Computed ionisation energy, minimum direct gap and electron affinity for a set of films with (10-10) faces

Listed below are 13 films with (10-10) faces with their ionisation energy, minimum direct gap and electron affinity, calculated in SIESTA at the PBEsol level. The structures used here come from a prior relaxation with PBE.

```
crystal             crystal structure                    film  ionisation energy (eV)  minimum direct gap (eV)  electron affinity (eV)
CdTe(10-10)                    P3_221                   5.3 Å                   5.120                    1.093                     4.1
Sn2PbS3(10-10)                  P-3m1                   3.6 Å                   4.436                    0.464                     4.0
ScAlN2(10-10)                    R-3m                   5.3 Å                   4.475                    0.751                     3.7
SiGe(10-10)                      R-3m         5.7 Å, H-capped                   4.909                    1.595                     3.3
ScAl3O6(10-10)                  P-3m1                   8.2 Å                   6.363                    3.107                     3.3
Sc2AlN3(10-10)                      –  8 Å, Sc at the surface                   3.715                    0.789                     3.0
NbGaC2(10-10)                  P6_3mc                   5.9 Å                   3.315                    0.331                     3.0
Lu2Sc4Al3N9(10-10)                  –  8 Å, Lu at the surface                   3.309                    0.610                     2.8
BN(10-10)                    wurtzite                  15.5 Å                   6.509                    4.579                     2.7
SiC(10-10)                     P6_3mc        10.7 Å, H-capped                   4.988                    2.465                     2.5
Y2Sc4Al3N9(10-10)                   –   8 Å, Y at the surface                   2.836                    0.508                     2.4
Mg2CdO3(10-10)                  P-3m1                   5.4 Å                   2.522                    0.241                     2.3
Rb2SnF6(10-10)                  P-3m1                  10.7 Å                   7.163                    5.050                     2.1
```

Crystals with a higher ionisation energy tend to have a larger minimum direct gap. Compared with Lu2Sc4Al3N9(10-10), Sn2PbS3(10-10) has a higher ionisation energy (4.436 eV against 3.309 eV) but a minimum direct gap that is smaller (0.464 eV against 0.610 eV). This pair runs against the tendency. The minimum direct gap is largest for Rb2SnF6(10-10), at 5.050 eV, and smallest for Mg2CdO3(10-10), at 0.241 eV.